This table holds the mean nearest-neighbour distance, static permittivity and maximum zone-centre phonon frequency without LO shift for 14 crystals that contain sodium. None of it is measured: the numbers were computed with PBEsol, using VASP 6.6.1. Unlike the other columns, the mean atomic mass is simply worked out from the formula.

| crystal | structure | mean atomic mass (u) | mean nearest-neighbour distance (Å) | static relative permittivity | max. phonon at Γ, no LO shift (cm⁻¹) |
|---|---|---|---|---|---|
| Na3VO4 | I-42m | 22.99 | 1.94 | 5.3 | 822 |
| NaLiHfMoO6 | R3 | 40.04 | 1.97 | 41.8 | 888 |
| Na2CaOF2 | P4/mmm | 23.34 | 2.28 | 6.1 | 399 |
| Na3PS4 | I-43m | 28.52 | 2.35 | 11.3 | 512 |
| Na3NbS4 | P-43m | 36.26 | 2.48 | 3.3 | 441 |
| Na3LiCl4 | P-43m | 27.21 | 2.50 | 4.0 | 317 |
| Na2ZnSe2 | Ibam | 53.86 | 2.64 | 11.8 | 234 |
| NaLi2P | Heusler | 16.96 | 2.69 | 15.0 | 350 |
| NaAgCl2 | R-3m | 50.44 | 2.75 | 8.7 | 186 |
| Na2BrCl | R-3m | 40.33 | 2.86 | 6.3 | 208 |
| NaAgBr2 | R-3m | 72.67 | 2.88 | 9.3 | 160 |
| CsNaCl2 | Cmcm | 56.70 | 2.90 | 6.6 | 211 |
| KNaS | Pnma | 31.38 | 2.93 | 8.5 | 226 |
| NaSrAs | half-Heusler | 61.84 | 3.09 | 10.3 | 161 |

The highest maximum zone-centre phonon frequency without LO shift belongs to NaLiHfMoO6, with 888 cm⁻¹, and the lowest maximum zone-centre phonon frequency without LO shift to NaAgBr2, with 160 cm⁻¹. There is a rough trend in the table: a higher maximum zone-centre phonon frequency without LO shift mostly comes with a smaller mean nearest-neighbour distance. An exception to watch for is KNaS. Its maximum zone-centre phonon frequency without LO shift of 226 cm⁻¹ is above the 186 cm⁻¹ of NaAgCl2, and still its mean nearest-neighbour distance (2.93 Å) is larger than that of NaAgCl2 (2.75 Å). For the 3 entries that contain oxygen, the mean maximum zone-centre phonon frequency without LO shift comes to 703 cm⁻¹. For all other entries it is 273 cm⁻¹.